# Summary of defect formation energy and gap between filled and empty levels for point defects in crystals that contain aluminium

Below are the defect formation energy and gap between filled and empty levels of 6 point defects in crystals that contain aluminium. All values were calculated with PBEsol in VASP 6.6.1.

```
crystal     crystal structure                                                                        defect  defect formation energy (eV)  gap between filled and empty levels (eV)
AlInP2                  P-4m2                                            P-on-In antisite, cell of 32 atoms                         2.160                                      0.19
AlAs                     Imm2  As-on-Al antisite, −1.6% biaxial strain in the (110) plane, cell of 32 atoms                         3.135                                      0.21
Al2In3P5                 Imm2                                                  Al vacancy, cell of 29 atoms                         4.832                                      0.00
Al4Ga2As5P               P3m1                                    Al vacancy (site 4 of 4), cell of 35 atoms                         3.859                                      0.00
AlP                  wurtzite                                            P-on-Al antisite, cell of 48 atoms                         1.672                                      0.65
Al5As2P3                  R3m                             Al-on-As antisite (site 2 of 2), cell of 30 atoms                         3.702                                      0.00
```

Across the table, the 3 crystals that contain arsenic had a mean gap between filled and empty levels of 0.07 eV, and the others one of 0.28 eV. Crystals with a larger gap between filled and empty levels mostly had a lower defect formation energy. The As-on-Al antisite in AlAs and the P-on-In antisite in AlInP2 went against this. The As-on-Al antisite in AlAs had the larger gap between filled and empty levels, 0.21 eV against 0.19 eV, but its defect formation energy, 3.135 eV, was higher than the 2.160 eV of the P-on-In antisite in AlInP2.